Calculated elastic constant C11, density and formation energy for crystals that contain manganese

Below are 12 crystals that contain manganese with their elastic constant C11, density and formation energy. Each value was calculated in UPET 0.3.1 with PET-OMat-S.

| crystal | structure | C11 (GPa) | density (g/cm³) | formation energy (eV/atom) |
|---|---|---|---|---|
| Mn3Ga2InNi6 | P-3m1 | 252.73 | 8.4 | -0.23 |
| MnPd3 | Cu3Au type | 169.27 | 10.3 | -0.25 |
| MnAl2FeSn2 | P-4m2 | 144.95 | 6.5 | -0.08 |
| MnNi2Sb | Heusler | 133.82 | 8.8 | -0.13 |
| MnInNiAu | F-43m | 109.13 | 11.0 | -0.05 |
| YMn2Sb2 | P-3m1 | 82.50 | 6.0 | -0.26 |
| MnCoNi3Pd3 | P-4m2 | 206.31 | 9.8 | -0.04 |
| Mn6AlAgC2 | P4/mmm | 264.75 | 7.0 | -0.10 |
| Mn3NiAs | P4/mmm | 242.66 | 5.6 | 0.59 |
| MnCo2 | cubic Laves | 196.58 | 7.8 | 0.04 |
| MnAlCoSi | F-43m | 313.10 | 6.3 | -0.45 |
| MnAl2Pt4Ru | R-3m | 247.36 | 13.7 | -0.48 |

MnAlCoSi has the highest elastic constant C11 in the table, 313.10 GPa. YMn2Sb2 has the lowest elastic constant C11, 82.50 GPa. The formation energy does not follow the elastic constant C11 in any clear way in these data. Compare Mn3NiAs (elastic constant C11 242.66 GPa, formation energy 0.59 eV/atom) with MnAl2Pt4Ru (elastic constant C11 247.36 GPa, formation energy -0.48 eV/atom). The elastic constant C11 is close, the formation energy is clearly different.